Crystals of two elements, calculated minimum optical phonon frequency, volume per atom, density of states near the Fermi level and elastic constant C44

Calculated values of minimum optical phonon frequency, volume per atom, density of states near the Fermi level and elastic constant C44 are given below for 9 crystals of two elements. All calculations used optB88-vdW and were run in SIESTA.

| crystal | min. optical phonon at Γ (cm⁻¹) | volume per atom (Å³) | DOS within 0.2 eV of the Fermi level (states/eV per atom) | C44 (GPa) |
|---|---|---|---|---|
| IrO2 (rutile) | 158.2 | 10.868 | 0.50 | 100.2 |
| CoSi2 (fluorite) | 312.2 | 13.098 | 0.36 | 78.6 |
| Al3Rh (Cu3Au type) | 117.4 | 14.833 | 0.35 | 32.5 |
| NaCu2 (cubic Laves) | 135.3 | 15.508 | 0.27 | 42.4 |
| Ti2Co (antifluorite) | 228.6 | 16.068 | 0.99 | 0.4 |
| IrPb (P6/mmm) | -102.7 | 22.511 | 0.46 | 31.0 |
| Na2Zn (I4/mcm) | 79.4 | 25.203 | 0.37 | 11.6 |
| Mg2Sn (antifluorite) | 176.8 | 26.278 | 0.08 | 32.6 |
| NaBi (P4/mmm) | 106.3 | 29.071 | 0.41 | 11.0 |

A larger volume per atom tends to go with a lower elastic constant C44, although not in every case. This does not hold for every pair. Mg2Sn has the larger volume per atom (26.278 Å³ against 16.068 Å³ for Ti2Co), yet its elastic constant C44 is higher: 32.6 GPa against 0.4 GPa. For clarity, any negative phonon frequency listed in the table stands for an imaginary mode and signifies that the structure is not stable in this form.